Crystals of three elements: densities

This table holds densities for 9 crystals of three elements. The values come from PBE calculations in VASP 6.6.1. Mean atomic masses are taken from the formula and were not calculated.

| crystal | structure | mean atomic mass (u) | density (g/cm³) |
|---|---|---|---|
| Al5GaN6 | P3m1 | 24.06 | 3.7 |
| LuGeO | P-6m2 | 87.87 | 8.6 |
| PdWSi5 | Cmmm | 61.53 | 6.8 |
| DyAgH2 | I4_1/amd | 68.10 | 8.6 |
| SnBi2O5 | Amm2 | 77.08 | 4.3 |
| CsInH4 | P4/mmm | 41.96 | 3.4 |
| Pb4TeSe3 | P1 | 149.16 | 7.7 |
| ZrB3As4 | Im-3m | 52.92 | 5.9 |
| InAsS3 | cubic perovskite | 57.18 | 4.3 |

Crystals with a higher mean atomic mass mostly have a higher density. Compare SnBi2O5 and PdWSi5: the mean atomic mass is 77.08 u against 61.53 u, the density 4.3 g/cm³ against 6.8 g/cm³, so SnBi2O5 combines a higher mean atomic mass with a density that is lower. SnBi2O5 has heavier atoms than PdWSi5 but is still less dense. The cause is the larger room each atom of SnBi2O5 takes up, 30 Å³ compared with 15 Å³.